The table lists the lattice parameter a, formation energy and density of 10 crystals of space group R-3m that contain nitrogen, calculated with TPSS in VASP 6.6.1. The mean atomic mass followed from the formula and was not part of the calculated results.

| crystal | mean atomic mass (u) | a (Å) | formation energy (eV/atom) | density (g/cm³) |
|---|---|---|---|---|
| ScGaN2 | 35.7 | 3.1320 | -1.026 | 5.615 |
| ScAlN2 | 25.0 | 3.0528 | -1.601 | 4.168 |
| YGaN2 | 46.7 | 3.3040 | -0.859 | 6.404 |
| YScN2 | 40.5 | 3.3315 | -1.878 | 5.144 |
| InAlN2 | 42.5 | 3.0906 | -0.433 | 6.641 |
| GaInN2 | 53.1 | 3.1606 | 0.104 | 7.861 |
| ScInN2 | 46.9 | 3.2758 | -0.870 | 6.399 |
| YSc2InN4 | 43.7 | 3.3055 | -1.370 | 5.750 |
| YSc2GaN4 | 38.1 | 3.2384 | -1.421 | 5.360 |
| YAlN2 | 36.0 | 3.2159 | -1.350 | 5.187 |

The highest formation energy was found for GaInN2, at 0.104 eV/atom. The lowest formation energy belonged to YScN2, at -1.878 eV/atom. As a tendency, the formation energy was higher for crystals with a higher density. One exception was YScN2: its density was higher than that of ScAlN2 (5.144 g/cm³ against 4.168 g/cm³), yet its formation energy was lower (-1.878 eV/atom against -1.601 eV/atom). The 6 crystals that contain scandium had a mean formation energy of -1.361 eV/atom, the others one of -0.635 eV/atom. For ScAlN2 -1.601 eV/atom, ScGaN2 -1.026 eV/atom, ScInN2 -0.870 eV/atom, in which one element moved down its group, the formation energy went up at every step.